### Calculated density and volume per atom across crystals of space group Pa-3

Using optB88-vdW in VASP, we calculated the density and volume per atom of 8 crystals of space group Pa-3, and the results are listed below. For mean atomic mass, the formula is all that is needed, so this column is not a calculated property.

| crystal | mean atomic mass (u) | density (g/cm³) | volume per atom (Å³) |
|---|---|---|---|
| MgO2 | 18.8 | 3.26 | 9.56 |
| PdS2 | 56.8 | 5.34 | 17.67 |
| PdSe2 | 88.1 | 7.10 | 20.62 |
| HfSe2 | 112.1 | 7.78 | 23.93 |
| PdSb2 | 116.6 | 8.16 | 23.75 |
| RuTe2 | 118.8 | 8.66 | 22.77 |
| PdTe2 | 120.5 | 7.97 | 25.11 |
| PtSb2 | 146.2 | 10.27 | 23.64 |

Crystals with a higher mean atomic mass tend to have a larger volume per atom as well, though there are exceptions. Exceptions exist. For RuTe2, the mean atomic mass is 118.8 u and the volume per atom 22.77 Å³, for HfSe2 they are 112.1 u and 23.93 Å³, so the mean atomic mass of RuTe2 is higher while its volume per atom is smaller.